Below are 7 crystals that contain lithium. The columns give their band gap and effective electron mass. These values come from revPBE calculations in FLEUR. The geometry of each crystal was first relaxed with PBEsol. The mean atomic mass is a property of the formula. The calculations do not produce it.

| crystal | structure | mean atomic mass (u) | band gap (eV) | electron mass (mₑ) |
|---|---|---|---|---|
| Li3Sb | P6_3/mmc | 35.65 | 0.489 | 0.28 |
| NaLi5Sb2 | P3m1 | 37.65 | 0.670 | 0.32 |
| LiInO2 | P6_3/mmc | 38.44 | 2.072 | 0.33 |
| Li2TaNbO6 | R-3 | 38.37 | 2.932 | 0.63 |
| Li4SeS | R-3m | 23.13 | 3.094 | 0.39 |
| Li3Cl2F | I4/mmm | 18.45 | 6.455 | 0.57 |
| LiF | rock salt | 12.97 | 9.417 | 0.89 |

The effective electron mass mostly grows with the band gap. A few crystals may break this pattern. An exception: Li4SeS has a band gap of 3.094 eV, above the 2.932 eV of Li2TaNbO6. Its effective electron mass, 0.39 mₑ, is smaller than the 0.63 mₑ of Li2TaNbO6. The effective electron mass ranges from 0.28 mₑ to 0.89 mₑ. The low end is Li3Sb. The high end is LiF.